# Comparing crystals of two elements by band gaps

The following table holds results for 14 crystals of two elements, namely their band gaps. These were computed with TASK in VASP. The calculations start from structures that were relaxed earlier with r2SCAN. The mean atomic mass is taken from the formula of each crystal and does not come from the calculations.

| crystal | structure | mean atomic mass (u) | band gap (eV) |
|---|---|---|---|
| Li2O | antifluorite | 10 | 7.15 |
| TiO2 | Pbcn | 27 | 3.48 |
| Si5Ge | P3m1 | 36 | 0.99 |
| Mg2Ge | antifluorite | 40 | 0.86 |
| ZrO2 | P2_1/c | 41 | 4.89 |
| GaN | wurtzite | 42 | 2.97 |
| SrF2 | P-62m | 42 | 9.73 |
| CoGe2 | fluorite | 68 | 0.00 |
| PtO2 | Pnnm | 76 | 0.86 |
| TaB | Cmcm | 96 | 0.00 |
| HgO | R3m | 108 | 0.00 |
| InSb | zinc blende | 118 | 0.25 |
| PbSe2 | I4/mcm | 122 | 0.55 |
| Pt2Ge | I4/mmm | 154 | 0.00 |

The band gap mostly runs against the mean atomic mass, so that a higher mean atomic mass tends to come with a smaller band gap. One exception is SrF2 compared with Si5Ge: its mean atomic mass is higher, 42 u against 36 u, but its band gap of 9.73 eV is larger than the 0.99 eV of Si5Ge.